Crystals of three elements: minimum direct gap and effective electron mass

We worked through 12 crystals of three elements in FLEUR, computing the minimum direct gap and effective electron mass of each with PBE, and the results went into the table below. The geometries came from an earlier relaxation with rev-vdW-DF2.

```
crystal            minimum direct gap (eV)  electron mass (mₑ)
Sc2Ge2Se5 (P-3m1)                      0.8               0.244
WMoTe4 (P-6m2)                         0.9               0.462
Sc2Ge2S5 (P-3m1)                       0.9               0.378
Y2Ge2Te5 (P-3m1)                       0.9               0.186
MgGeO2 (P4/nmm)                        1.0               0.446
BaSnO2 (P4mm)                          1.3               0.450
GePbO2 (P4/nmm)                        1.7               0.329
SnPbO2 (P4mm)                          1.9               0.282
GePbO2 (P4mm)                          1.9               0.288
Ge3SnBr8 (P-6m2)                       2.2               1.110
ZnCdBr4 (P2/m)                         3.0               0.264
ZnCd2F6 (Immm)                         3.2               0.379
```

The minimum direct gaps and effective electron masses in the table did not line up in any clear way.